Crystals that contain tellurium, calculated density, volume per atom and minimum direct gap

Values of density, volume per atom and minimum direct gap are given for 21 crystals that contain tellurium. All were obtained from optB88-vdW calculations performed with SIESTA 5.4.2.

| crystal | density (g/cm³) | volume per atom (Å³) | minimum direct gap (eV) |
|---|---|---|---|
| SrTe (rock salt) | 4.8 | 37.4 | 2.831 |
| K2Te (antifluorite) | 2.5 | 44.7 | 2.184 |
| Mg3CdTe4 (P-43m) | 4.1 | 34.9 | 1.860 |
| La2MgP2Te (P-6m2) | 3.9 | 34.5 | 1.520 |
| Sc2Te2ICl (P3m1) | 4.5 | 31.0 | 1.415 |
| MgCdTe2 (R3m) | 4.6 | 35.2 | 1.247 |
| Al4Te2SeS (P3m1) | 3.5 | 28.0 | 1.245 |
| SbTeI (P2_1/c) | 5.4 | 38.7 | 0.872 |
| Sc2Ge2Te5 (P-3m1) | 5.5 | 29.4 | 0.784 |
| Sb2Te2ICl (P3m1) | 5.3 | 34.8 | 0.639 |
| AuTeI (P2_1/c) | 7.4 | 33.6 | 0.513 |
| WTeSe (P-6m2) | 9.1 | 23.8 | 0.451 |
| Ga4Te2SeS (P3m1) | 4.8 | 27.8 | 0.444 |
| ScRhTe (half-Heusler) | 7.2 | 21.3 | 0.417 |
| Cd5TeSe2S2 (I-4m2) | 5.2 | 29.3 | 0.412 |
| Ge2SbAsTe5 (P3m1) | 5.9 | 30.6 | 0.373 |
| GeBiSbTe4 (Cm) | 6.6 | 33.1 | 0.323 |
| Zn2Cd3HgTe6 (P3m1) | 5.8 | 34.2 | 0.267 |
| Sn2SbAsTe5 (P3m1) | 6.0 | 32.8 | 0.264 |
| GeSb4Te7 (P-3m1) | 6.1 | 32.7 | 0.186 |
| Cd3Te2S (Cm) | 5.3 | 32.7 | 0.178 |

Of the crystals listed, SrTe has the largest minimum direct gap (2.831 eV) and Cd3Te2S the smallest (0.178 eV). The density tends to fall as the minimum direct gap rises across the table. AuTeI and Cd3Te2S are one exception. AuTeI has the larger minimum direct gap of the two, 0.513 eV compared with 0.178 eV, while its density, 7.4 g/cm³, is higher than that of Cd3Te2S, 5.3 g/cm³. WTeSe and Zn2Cd3HgTe6 also run counter to the tendency. Although WTeSe has the larger minimum direct gap, at 0.451 eV compared with 0.267 eV, its density of 9.1 g/cm³ is higher than the 5.8 g/cm³ of Zn2Cd3HgTe6. The 3 crystals that contain magnesium have a mean minimum direct gap of 1.542 eV, the others a mean of 0.767 eV. Although their minimum direct gap is almost equal, 0.451 eV for WTeSe and 0.444 eV for Ga4Te2SeS, the two differ clearly in density: 9.1 g/cm³ against 4.8 g/cm³.